### Bulk modulus and mean nearest-neighbour distance for a set of crystals that contain tin

For 12 crystals that contain tin, the bulk modulus and mean nearest-neighbour distance were calculated with UPET at the PET-OMAD-S level and are given in the table.

<table>
<tr><th>crystal</th><th>structure</th><th>bulk modulus (GPa)</th><th>mean nearest-neighbour distance (Å)</th></tr>
<tr><td>HgSn2Pb3Te6</td><td>C2/m</td><td>43.69</td><td>3.119</td></tr>
<tr><td>Si2Ge4SnPb</td><td>P3m1</td><td>56.96</td><td>2.483</td></tr>
<tr><td>Ge11Sn</td><td>P3m1</td><td>57.93</td><td>2.477</td></tr>
<tr><td>AuSn2</td><td>fluorite</td><td>64.91</td><td>2.892</td></tr>
<tr><td>GeSnS2</td><td>P4/mmm</td><td>68.19</td><td>2.775</td></tr>
<tr><td>Sn4AsP3</td><td>Pm-3m</td><td>76.30</td><td>2.782</td></tr>
<tr><td>Si11Sn</td><td>Cm</td><td>81.56</td><td>2.362</td></tr>
<tr><td>Sn3N4</td><td>I-43d</td><td>96.46</td><td>2.057</td></tr>
<tr><td>Cu3Ag3Sn2</td><td>Pm</td><td>102.82</td><td>2.743</td></tr>
<tr><td>Si2GeSnPbC3</td><td>Cm</td><td>122.35</td><td>2.063</td></tr>
<tr><td>Ge5SnC6</td><td>Cm</td><td>167.48</td><td>1.983</td></tr>
<tr><td>Si2GeSn3N8</td><td>Imm2</td><td>208.54</td><td>1.949</td></tr>
</table>

Crystals with a higher bulk modulus mostly have a smaller mean nearest-neighbour distance. Sn4AsP3 has a higher bulk modulus than Si2Ge4SnPb (76.30 GPa against 56.96 GPa), but its mean nearest-neighbour distance is larger (2.782 Å against 2.483 Å). Of all crystals in the table, HgSn2Pb3Te6 has the largest mean nearest-neighbour distance, at 3.119 Å. Si2GeSn3N8 has the smallest, at 1.949 Å.